# Density, mean nearest-neighbour distance and elastic constant C44 of crystals with the Heusler structure: calculated values

Calculations with LDA in VASP 6.6.1 were made for 11 crystals with the Heusler structure, and the density, mean nearest-neighbour distance and elastic constant C44 obtained from them are listed below.

<table>
<tr><th>crystal</th><th>density (g/cm³)</th><th>mean nearest-neighbour distance (Å)</th><th>C44 (GPa)</th></tr>
<tr><td>AlNi2W</td><td>11.160</td><td>2.512</td><td>117.3</td></tr>
<tr><td>Al2CoPt</td><td>10.124</td><td>2.541</td><td>114.1</td></tr>
<tr><td>Al2CuIr</td><td>9.867</td><td>2.568</td><td>111.7</td></tr>
<tr><td>TiAlNi2</td><td>6.633</td><td>2.500</td><td>107.5</td></tr>
<tr><td>TiZnNi2</td><td>8.142</td><td>2.481</td><td>106.3</td></tr>
<tr><td>Ni2PdSn</td><td>10.757</td><td>2.580</td><td>103.9</td></tr>
<tr><td>LiIn2Ir</td><td>10.881</td><td>2.770</td><td>79.0</td></tr>
<tr><td>Ni2AuSn</td><td>12.956</td><td>2.622</td><td>76.7</td></tr>
<tr><td>Li2AuPd</td><td>10.359</td><td>2.547</td><td>58.6</td></tr>
<tr><td>Li2CuBi</td><td>7.587</td><td>2.731</td><td>44.1</td></tr>
<tr><td>NaLi2As</td><td>3.009</td><td>2.716</td><td>36.9</td></tr>
</table>

- The values of the elastic constant C44 spanned the range between NaLi2As, with 36.9 GPa, and AlNi2W, with 117.3 GPa.
- The elastic constant C44 and the mean nearest-neighbour distance largely ran against each other: a higher elastic constant C44 usually came with a smaller mean nearest-neighbour distance.
- This did not hold for Al2CoPt and TiZnNi2. The elastic constant C44 of Al2CoPt was higher (114.1 GPa against 106.3 GPa), while its mean nearest-neighbour distance was larger (2.541 Å against 2.481 Å).
- For the 4 crystals that contain lithium, the mean elastic constant C44 was 54.6 GPa. For the rest of the table it was 105.4 GPa.